### Defect formation energy and maximum shift of a host atom in lithium interstitials

None of the numbers in this table were measured. They are the defect formation energy and maximum shift of a host atom of 14 lithium interstitials, computed with PET-MAD-S 1.6 in UPET 0.3.1.

\begin{tabular}{lrrrr}
\hline
crystal & crystal structure & defect & defect formation energy (eV) & max. shift of a host atom (Å) \\
\hline
IrWO5 & Amm2 & Li interstitial, cell of 29 atoms & -2.7 & 1.14 \\
Al7Te10 & R32 & Li interstitial, cell of 35 atoms & -1.6 & 0.25 \\
SiGeO4 & C222\_1 & Li interstitial, cell of 25 atoms & -1.6 & 0.17 \\
SnTe & rock salt & Li interstitial, cell of 33 atoms & -0.8 & 0.25 \\
Zn3P2 & P4\_2/nmc & Li interstitial, cell of 41 atoms & -0.8 & 0.18 \\
Pb2TeS & R-3m & Li interstitial, cell of 29 atoms & -0.7 & 0.28 \\
Si & C2/m & Li interstitial, cell of 33 atoms & -0.6 & 0.05 \\
GaAlSb2 & Pm & Li interstitial, cell of 25 atoms & -0.6 & 0.10 \\
Ga2SbAs & R3m & Li interstitial, cell of 53 atoms & -0.5 & 0.11 \\
Ga2PN & R3m & Li interstitial, cell of 29 atoms & 0.1 & 0.19 \\
GaCuO2 & P6\_3/mmc & Li interstitial, cell of 33 atoms & 0.1 & 0.27 \\
MgZnO2 & P3m1 & Li interstitial, cell of 33 atoms & 0.1 & 0.13 \\
NbSi3C4 & P3m1 & Li interstitial, cell of 33 atoms & 0.8 & 0.07 \\
LiRh & WC type & Li interstitial, cell of 37 atoms & 1.0 & 0.43 \\
\hline
\end{tabular}

Among these crystals, no consistent link between the maximum shift of a host atom and the defect formation energy stands out. The defect formation energy ranges from -2.7 eV for the Li interstitial in IrWO5 up to 1.0 eV for the Li interstitial in LiRh.

The defects are neutral, and the energies listed assume that atoms are exchanged with the pure elements.